Distance to the site's neighbours and change in volume per atom for a set of point defects in crystals that contain cadmium

The table lists the distance to the site's neighbours and change in volume per atom of 9 point defects in crystals that contain cadmium, calculated with PBEsol in CP2K.

| crystal | crystal structure | defect | mean distance to neighbours (Å) | change in volume (%) |
|---|---|---|---|---|
| Cd2SnO4 | Imma | Sb-doped, cell of 28 atoms | 2.225 | 2.3 |
| CdSnAs2 | P-4m2 | Bi-doped, cell of 32 atoms | 2.904 | 1.8 |
| ZnCdSeS | R3m | Ga-doped, cell of 32 atoms | 2.460 | 1.3 |
| CdHgTeSe | Pmm2 | 12.5% Br | 2.985 | 0.7 |
| CdS | zinc blende | Re-doped, cell of 32 atoms | 2.263 | −0.7 |
| ZnCdTe2 | P3m1 | 5.56% As | 2.473 | −1.5 |
| Cd3Ni | Cu3Au type | 16.7% Au | 2.877 | −2.6 |
| CdTe | wurtzite | 12.5% Ge | 2.650 | −2.6 |
| Cd2TeSe | R3m | 25% P | 2.516 | −4.5 |

The change in volume per atom ranges from −4.5 % for Cd2TeSe with 25% P to 2.3 % for Sb-doped Cd2SnO4. Here the change in volume per atom does not follow the distance to the site's neighbours in any clear pattern. The mean change in volume per atom is −2.0 % among the 4 crystals that contain tellurium and 0.4 % among the rest.